## Crystals of space group R-3m: elastic constant C11 and formation energy

This file covers 13 crystals of space group R-3m. Their elastic constant C11 and formation energy are results of calculations with SevenNet-0 in SevenNet, not measured values.

```
crystal	C11 (GPa)	formation energy (eV/atom)
TiSn3Se8	43.68	-0.57
BaPbS2	75.07	-1.34
YScTe2	92.42	-1.28
AlAg	101.11	-0.07
Pd3GePb2	104.94	-0.27
YAgF4	124.73	-3.02
NbCu	153.18	0.26
FePd	153.77	-0.07
Ni4RuSi10	173.64	-0.39
Mn3Fe2Co3	184.09	0.03
Mg2GaIn3O8	215.76	-1.95
Fe2CoNi	268.96	-0.02
Zr3Si3N8	318.57	-1.02
```

NbCu shows the highest formation energy in the set, 0.26 eV/atom, while YAgF4 shows the lowest, -3.02 eV/atom. In this table, the elastic constant C11 and the formation energy show no clear relation. Separating the 3 crystals that contain iron from the others gives mean values of the formation energy of -0.02 eV/atom and -0.96 eV/atom, respectively.